Crystals of space group I4_1/amd that contain oxygen: minimum direct gaps

The minimum direct gaps below were calculated for 9 crystals of space group I4_1/amd that contain oxygen with LAK, using VASP 6.6.1. Structures were relaxed beforehand with PBEsol. The column of mean atomic mass follows directly from each formula.

| crystal | mean atomic mass (u) | minimum direct gap (eV) |
|---|---|---|
| ScPO4 | 23.3 | 5.720 |
| MgCrO4 | 23.4 | 2.254 |
| CaCrO4 | 26.0 | 2.522 |
| ZrSiO4 | 30.6 | 5.610 |
| YPO4 | 30.6 | 6.974 |
| SrCrO4 | 33.9 | 2.658 |
| GeO2 | 34.9 | 3.921 |
| LuPO4 | 45.0 | 6.897 |
| BiVO4 | 54.0 | 3.032 |

Of all entries, YPO4 has the largest minimum direct gap (6.974 eV) and MgCrO4 the smallest (2.254 eV). No clear link between mean atomic mass and minimum direct gap appears here. Mean atomic mass barely separates ScPO4 from MgCrO4 (23.3 u, 23.4 u). Minimum direct gap does: 5.720 eV against 2.254 eV.